The following table collects the calculated electron affinity, minimum direct gap and ionisation energy of 13 films that contain aluminium. The calculations were carried out in GPAW at the HSE06@PBE level. Before these calculations, the structures were relaxed with PBEsol.

| crystal | crystal structure | film | electron affinity (eV) | minimum direct gap (eV) | ionisation energy (eV) |
|---|---|---|---|---|---|
| Al2SbAs(11-20) | P3m1 | 4.2 Å | 3.5 | 2.416 | 5.82 |
| Al2O3(0001) | P3_121 | 8.3 Å | 3.1 | 5.380 | 8.35 |
| AlGaO3(10-11) | R-3 | 4.0 Å | 3.1 | 4.382 | 7.51 |
| AlGaPN(010) | Cm | 8.7 Å | 3.6 | 1.656 | 5.26 |
| AlGa2N3(11-20) | P3m1 | 4.7 Å | 3.8 | 2.658 | 6.34 |
| GaAlP2(110) | I-42d | 5.8 Å | 4.9 | 1.182 | 6.01 |
| AlHO2(001) | Pa-3 | 4.8 Å | 2.1 | 6.030 | 8.09 |
| Al2Ga3As5(010) | Cm | 8.1 Å | 3.8 | 1.979 | 5.52 |
| Al2AsP(11-20) | R3m | 17.7 Å | 4.2 | 2.143 | 5.88 |
| Al2GaInN4(010) | Cm | 6.4 Å | 3.7 | 2.763 | 6.46 |
| AlGa3In2As6(10-10) | P31m | 18.4 Å | 3.9 | 1.331 | 5.21 |
| Al2InAs3(11-20) | P3m1 | 6.2 Å | 4.7 | 1.158 | 5.60 |
| AlSb(10-10) | wurtzite | 15.1 Å | 3.6 | 1.633 | 5.11 |

The electron affinity and the minimum direct gap tend to move in opposite directions across the table. Of AlGa2N3(11-20) and AlGaPN(010), it is AlGa2N3(11-20) that has the larger electron affinity (3.8 eV, against 3.6 eV for AlGaPN(010)). Its minimum direct gap, however, is larger: 2.658 eV against 1.656 eV. The largest electron affinity in the table belongs to GaAlP2(110), with 4.9 eV, and the smallest to AlHO2(001), with 2.1 eV. Averaged over the 3 crystals that contain oxygen, the electron affinity is 2.8 eV, compared with 4.0 eV for the others.